## The volume per atom and density of crystals of two elements

This table holds calculated values, not measured ones: the volume per atom and density of 8 crystals of two elements, obtained with rev-vdW-DF2 in VASP. The mean atomic mass is given by the formula and does not depend on the calculations.

| crystal | structure | volume per atom (Å³) | density (g/cm³) | mean atomic mass (u) |
|---|---|---|---|---|
| In2Au | antifluorite | 24.5 | 9.63 | 142.2 |
| TaSe2 | CdI2 type | 21.8 | 8.61 | 113.0 |
| TaF3 | ReO3 type | 17.3 | 5.70 | 59.5 |
| FeI2 | CdI2 type | 30.4 | 5.63 | 103.2 |
| GaAs | zinc blende | 23.3 | 5.14 | 72.3 |
| NaI | rock salt | 33.4 | 3.73 | 74.9 |
| CsMg3 | Pmm2 | 36.8 | 2.32 | 51.5 |
| NaH | rock salt | 13.8 | 1.44 | 12.0 |

The largest volume per atom in the table belongs to CsMg3, at 36.8 Å³, and the smallest to NaH, at 13.8 Å³. If I sort the crystals by volume per atom, the mean atomic masses show no clear pattern along the list.